**Mean nearest-neighbour distance, density and formation energy across a set of crystals of four elements**

For 8 crystals of four elements we list here the mean nearest-neighbour distance, density and formation energy, which were obtained from calculations with PBEsol, carried out in the unnamed plane-wave code.

```
crystal,structure,mean nearest-neighbour distance (Å),density (g/cm³),formation energy (eV/atom)
Y3Mg3CuAg2,Amm2,2.8268,5.20,-0.0841
AlIn2Fe3Co6,Immm,2.4534,8.82,-0.0624
Cd2Pb2Te3Se,Pmmm,3.0225,7.88,-0.3258
Mg4CdHg5Te10,C2,2.7973,6.08,-0.4313
AlIn5Sb4As2,Cm,2.6615,5.46,-0.1097
Th3Al2GaRh3,Amm2,2.7668,10.47,-0.8928
Ti5Ni4Pt4Ge3,Pm,2.4792,10.88,-0.6322
Si5Ge3SnC3,Pm,2.0572,4.38,0.2666
```

The highest formation energy in the table belongs to Si5Ge3SnC3 and the lowest to Th3Al2GaRh3, the two values being 0.2666 eV/atom and −0.8928 eV/atom. The formation energy and the density tend to run in opposite directions: where the formation energy is higher, the density is mostly lower. A departure from this tendency is seen for AlIn2Fe3Co6 and Mg4CdHg5Te10. Of the two, AlIn2Fe3Co6 has the higher formation energy, −0.0624 eV/atom compared with −0.4313 eV/atom, whereas its density, 8.82 g/cm³, is higher than the 6.08 g/cm³ of Mg4CdHg5Te10.